Point defects in crystals that contain hafnium: distance to the site's neighbours, change in volume per atom and density of states near the Fermi level

The table lists the distance to the site's neighbours, change in volume per atom and density of states near the Fermi level of 8 point defects in crystals that contain hafnium. All values were calculated with r2SCAN in GPAW 26.7.0.

| crystal | crystal structure | defect | mean distance to neighbours (Å) | change in volume (%) | DOS within 0.4 eV of the Fermi level (states/eV per atom) |
|---|---|---|---|---|---|
| HfAl | P4/mmm | 25% Nb | 2.9482 | −2.9 | 0.6 |
| Zr2HfAlC4 | Pmmm | 25% Nb | 2.2406 | −2.5 | 0.3 |
| HfTaNbC3 | I4mm | W-doped, cell of 30 atoms | 2.2426 | −0.6 | 0.3 |
| HfAl3 | I4/mmm | Ga-doped, cell of 32 atoms | 2.8895 | 0.0 | 0.2 |
| HfTi3C2N2 | Pmmm | 25% O | 2.2933 | 0.5 | 0.3 |
| ZrHf2Ti2N5 | Imm2 | 20% C | 2.1980 | 1.4 | 0.3 |
| Hf3Al2WC2 | P3m1 | 25% Si | 2.6027 | 4.5 | 0.4 |
| Hf3CN2 | P-3m1 | 16.7% Pb | 2.8704 | 11.7 | 0.2 |

No clear trend links the distance to the site's neighbours to the change in volume per atom here. In distance to the site's neighbours, Ga-doped HfAl3 and Hf3CN2 with 16.7% Pb are almost the same, with 2.8895 Å and 2.8704 Å. In change in volume per atom, they differ markedly, with 0.0 % and 11.7 %.